**A comparison of elastic constant C11, longitudinal speed of sound and Debye temperature across crystals that contain lanthanum**

Listed below are the elastic constant C11, longitudinal speed of sound and Debye temperature of 8 crystals that contain lanthanum, each of them calculated at the MACE-MPA-0 level with MACE.

| crystal | C11 (GPa) | longitudinal speed of sound (km/s) | elastic Debye temperature (K) |
|---|---|---|---|
| LaIrPb2O6 (R-3) | 110 | 3.6 | 226 |
| Sr2LaIrO6 (R-3) | 190 | 4.9 | 301 |
| LaGa2 (P6/mmm) | 136 | 4.5 | 315 |
| CsLaTa2O6 (Fm-3m) | 330 | 5.5 | 376 |
| La2ScTiO6 (Fm-3m) | 318 | 6.4 | 417 |
| LaYCO (R3m) | 222 | 6.0 | 429 |
| LaSc2AlO6 (R3) | 269 | 6.9 | 518 |
| La2MgSiO6 (R-3) | 283 | 6.8 | 554 |

The Debye temperature and the longitudinal speed of sound broadly move together in this set, so that crystals with a higher Debye temperature mostly show a higher longitudinal speed of sound as well. An exception can be seen in LaGa2 compared with Sr2LaIrO6, since LaGa2 has a higher Debye temperature (315 K as opposed to 301 K) but a lower longitudinal speed of sound (4.5 km/s as opposed to 4.9 km/s). Within this set, LaSc2AlO6 has the highest longitudinal speed of sound, at 6.9 km/s, whereas LaIrPb2O6 has the lowest longitudinal speed of sound, at 3.6 km/s.